### Maximum atomic spin moment and volume per atom across crystals of three elements

The table holds calculated maximum atomic spin moment and volume per atom for 12 crystals of three elements. All runs used r2SCAN-L in VASP.

| crystal | structure | max. spin moment of an atom (μB) | volume per atom (Å³) |
|---|---|---|---|
| Hf3VCo4 | Im-3m | 1.7 | 14.99 |
| HfVCo2 | P4/mmm | 1.2 | 14.05 |
| FeNiPt2 | P4/mmm | 3.2 | 13.73 |
| HfV3Co4 | Im-3m | 1.2 | 13.09 |
| Co2ReGe | Heusler | 1.8 | 12.83 |
| CaCrO2 | P4/mmm | 2.7 | 11.99 |
| CaMnO2 | P4/mmm | 3.2 | 11.99 |
| Co6PdRu | Pmm2 | 1.8 | 11.85 |
| CrCo2Ge | Heusler | 2.2 | 11.63 |
| MnCo2Ge | Heusler | 3.1 | 11.61 |
| CaNiO2 | P4/mmm | 0.2 | 11.36 |
| Co6NiPd | Pmm2 | 1.8 | 11.33 |

In this table, the volume per atom and the maximum atomic spin moment show no clear relation. I note that CaMnO2 and Co6PdRu are close in volume per atom, 11.99 Å³ versus 11.85 Å³, yet far apart in maximum atomic spin moment, 3.2 μB versus 1.8 μB.